The band gap and density of crystals of space group R3m that contain sulfur from calculation

The table lists the band gap and density of 8 crystals of space group R3m that contain sulfur. I calculated all values with LDA in CP2K.

<table>
<tr><th>crystal</th><th>band gap (eV)</th><th>density (g/cm³)</th></tr>
<tr><td>Sb2Te2S</td><td>0.25</td><td>6.3</td></tr>
<tr><td>As2Te2S</td><td>0.23</td><td>6.1</td></tr>
<tr><td>Bi2Te2S</td><td>0.40</td><td>7.9</td></tr>
<tr><td>Ge2As2Te4S</td><td>0.22</td><td>6.1</td></tr>
<tr><td>Cu3AsSe3S</td><td>0.00</td><td>5.6</td></tr>
<tr><td>Cd5Hg2S7</td><td>0.23</td><td>5.7</td></tr>
<tr><td>Cd5Te4S</td><td>0.19</td><td>5.8</td></tr>
<tr><td>InBi3Se3S3</td><td>0.27</td><td>7.1</td></tr>
</table>

Where the band gap is larger, the density is mostly higher too. An exception to this is Cd5Hg2S7. Its band gap (0.23 eV) is larger than that of Ge2As2Te4S (0.22 eV), yet its density (5.7 g/cm³) is lower than the 6.1 g/cm³ of Ge2As2Te4S.

Along As2Te2S 0.23 eV, Sb2Te2S 0.25 eV, Bi2Te2S 0.40 eV, where one element moves down its group, the band gap rises step by step. In this set, Bi2Te2S has the largest band gap and Cu3AsSe3S the smallest band gap, with values of 0.40 eV and 0.00 eV. The 3 crystals that contain arsenic have a mean band gap of 0.15 eV, the others a mean of 0.27 eV. The LDA band gaps given here are likely smaller than measured ones, which is the usual pattern. LDA usually gives volumes slightly smaller than measured, and so densities slightly too high.